# Table of volume per atom, maximum atomic spin moment and formation energy for crystals of space group Fm-3m

The table lists the volume per atom, maximum atomic spin moment and formation energy of 12 crystals of space group Fm-3m. All values were calculated with PBE in VASP 6.6.1.

\begin{tabular}{lrrr}
\hline
crystal & volume per atom (Å³) & max. spin moment of an atom (μB) & formation energy (eV/atom) \\
\hline
Ti2Ni21B6 & 9.89 & 0.0 & -0.36 \\
Sc3Ni20B6 & 10.34 & 0.0 & -0.44 \\
Ti6Al16Co7 & 14.06 & 0.0 & -0.51 \\
Mg6Ni16Ge7 & 13.22 & 0.0 & -0.38 \\
Hf6V8Fe8Si7 & 14.22 & 0.7 & -0.40 \\
V6Ga16Pt7 & 16.31 & 1.0 & -0.31 \\
V6Mn8Be15 & 9.96 & 1.3 & -0.06 \\
Mn21As2C6 & 9.85 & 1.4 & -0.06 \\
Fe20Sn3B6 & 10.94 & 2.2 & -0.15 \\
Fe21Mo2C6 & 9.88 & 2.5 & 0.01 \\
Cr3Ni20B6 & 9.87 & 2.7 & -0.22 \\
V6Mn16Rh7 & 14.85 & 3.1 & 0.12 \\
\hline
\end{tabular}

Crystals with a larger maximum atomic spin moment mostly have a higher formation energy as well. There are exceptions. Cr3Ni20B6 is an exception. Its maximum atomic spin moment is larger than that of V6Mn8Be15 (2.7 μB against 1.3 μB). Yet its formation energy is lower: -0.22 eV/atom against -0.06 eV/atom. This also happens for Hf6V8Fe8Si7 and Ti2Ni21B6. Hf6V8Fe8Si7 has a larger maximum atomic spin moment than Ti2Ni21B6 (0.7 μB vs. 0.0 μB). Its formation energy is still lower than that of Ti2Ni21B6 (-0.40 eV/atom vs. -0.36 eV/atom).